Crystals of space group Pmm2 that contain antimony: mean nearest-neighbour distance, minimum optical phonon frequency and minimum direct gap

The table holds 8 crystals of space group Pmm2 that contain antimony. It lists their mean nearest-neighbour distance, minimum optical phonon frequency and minimum direct gap. The unnamed code was used to compute these with r2SCAN.

```
crystal,mean nearest-neighbour distance (Å),min. optical phonon at Γ (cm⁻¹),minimum direct gap (eV)
Ga4SbAs2P,2.4346,63,0.654
Al3InSb4,2.6908,49,1.416
Al2GaInSb4,2.6837,47,0.917
Al6Sb5P,2.5743,53,1.022
AlGaSbAs,2.5295,75,0.688
AlGaSbP,2.4694,83,0.729
Al5GaSb6,2.6692,47,1.438
Ga6Sb5P,2.5566,47,0.298
```

Crystals with a larger mean nearest-neighbour distance mostly have a larger minimum direct gap as well. This is a tendency, not a strict rule. Compare Ga6Sb5P with AlGaSbP. The mean nearest-neighbour distance is larger for Ga6Sb5P, at 2.5566 Å against 2.4694 Å. The minimum direct gap of Ga6Sb5P, 0.298 eV, is nevertheless smaller than that of AlGaSbP, 0.729 eV.